For 7 crystals of space group Pm-3m, the mean nearest-neighbour distance and density were calculated with PBE+D3(BJ) using GPAW, and the results are gathered in the following table.

\begin{tabular}{lrr}
\hline
crystal & mean nearest-neighbour distance (Å) & density (g/cm³) \\
\hline
Sn & 3.0410 & 7.009 \\
Ba3PbO & 2.9619 & 6.442 \\
As & 2.6889 & 6.399 \\
Sr3PbO & 2.7826 & 5.946 \\
Ca3PbO & 2.6021 & 5.137 \\
Na4ClF3 & 2.4784 & 2.514 \\
Na4Cl3F & 2.7064 & 2.276 \\
\hline
\end{tabular}

Within this set, Sn has the largest mean nearest-neighbour distance, at 3.0410 Å, whereas Na4ClF3 has the smallest mean nearest-neighbour distance, at 2.4784 Å. As a rough tendency, rather than a strict rule, the mean nearest-neighbour distance is larger for those crystals whose density is higher. Ca3PbO runs against this tendency: its density of 5.137 g/cm³ is higher than that of Na4Cl3F (2.276 g/cm³), yet its mean nearest-neighbour distance, 2.6021 Å, is smaller than the 2.7064 Å found for Na4Cl3F.